# Crystals that contain boron: density, formation energy and volume per atom

We calculated the density, formation energy and volume per atom of 13 crystals that contain boron. The method was r2SCAN+rVV10. The calculations ran in the unnamed code. The column with the mean atomic mass needs no calculation. The formula determines it. Not every crystal here has been made. These calculations cannot tell which ones can be. Some are known only from calculations.

\begin{tabular}{lrrrrr}
\hline
crystal & structure & density (g/cm³) & formation energy (eV/atom) & mean atomic mass (u) & volume per atom (Å³) \\
\hline
ScNb2VB4 & P1 & 6.08 & -0.7356 & 40.62 & 11.1 \\
GaBSb2 & P-6m2 & 4.82 & 0.8424 & 81.01 & 27.9 \\
Al4B2Sb3N3 & P3m1 & 4.65 & -0.0762 & 44.74 & 16.0 \\
TiB & I4\_1/amd & 4.63 & -0.8858 & 29.34 & 10.5 \\
GaBAs2 & P-6m2 & 4.20 & 0.5609 & 57.59 & 22.8 \\
GaBPN & Amm2 & 3.32 & 0.1320 & 31.38 & 15.7 \\
B4AsN3 & Amm2 & 3.02 & -0.3379 & 20.02 & 11.0 \\
GaBP2 & P-6m2 & 2.88 & 0.3997 & 35.62 & 20.5 \\
B4SbN3 & Amm2 & 2.84 & -0.0317 & 25.88 & 15.1 \\
ScB2N3 & R32 & 2.81 & -1.0002 & 18.10 & 10.7 \\
MgB2 & P6/mmm & 2.67 & -0.1862 & 15.31 & 9.5 \\
BN & P6\_3/mmc & 2.31 & -1.4091 & 12.41 & 8.9 \\
B2PN & P-6m2 & 2.22 & 0.1070 & 16.65 & 12.4 \\
\hline
\end{tabular}

The largest volume per atom in the table belongs to GaBSb2, at 27.9 Å³. The smallest belongs to BN, at 8.9 Å³. The formation energy and the volume per atom tend to rise together. There may be exceptions. Compare MgB2 with ScNb2VB4. MgB2 has a formation energy of −0.1862 eV/atom, ScNb2VB4 one of −0.7356 eV/atom. Still, MgB2 has a smaller volume per atom, with 9.5 Å³ against 11.1 Å³. B2PN and Al4B2Sb3N3 are another exception. B2PN has the higher formation energy, with 0.1070 eV/atom against −0.0762 eV/atom. Yet its volume per atom of 12.4 Å³ is smaller than that of Al4B2Sb3N3, which is 16.0 Å³. Group the crystals by whether they contain gallium. There are 4 that do, with a mean volume per atom of 21.7 Å³. The others have a mean volume per atom of 11.7 Å³.